Computed minimum direct gaps of selected crystals of two elements

We computed the minimum direct gaps of 7 crystals of two elements with PBEsol in ABINIT 10.8.3. The values are listed below. Before these calculations, the structures were relaxed with a different method, PBE+D3(BJ). No calculation is needed for the mean atomic mass, which follows from the formula.

```json
[
  {"crystal": "MoS2", "structure": "P6_3/mmc", "minimum direct gap (eV)": 1.7, "mean atomic mass (u)": 53.36},
  {"crystal": "In2S3", "structure": "P-3m1", "minimum direct gap (eV)": 1.0, "mean atomic mass (u)": 65.16},
  {"crystal": "GaSe", "structure": "P6_3/mmc", "minimum direct gap (eV)": 0.7, "mean atomic mass (u)": 74.35},
  {"crystal": "PtO2", "structure": "P6_3mc", "minimum direct gap (eV)": 1.8, "mean atomic mass (u)": 75.69},
  {"crystal": "WS2", "structure": "R3m", "minimum direct gap (eV)": 1.9, "mean atomic mass (u)": 82.65},
  {"crystal": "WS2", "structure": "P6_3/mmc", "minimum direct gap (eV)": 1.8, "mean atomic mass (u)": 82.65},
  {"crystal": "Bi2S3", "structure": "R-3m", "minimum direct gap (eV)": 0.5, "mean atomic mass (u)": 102.83}
]
```

The minimum direct gap ranges from 0.5 eV for Bi2S3 to 1.9 eV for WS2 (R3m). We find no clear connection between the minimum direct gap and the mean atomic mass for these crystals.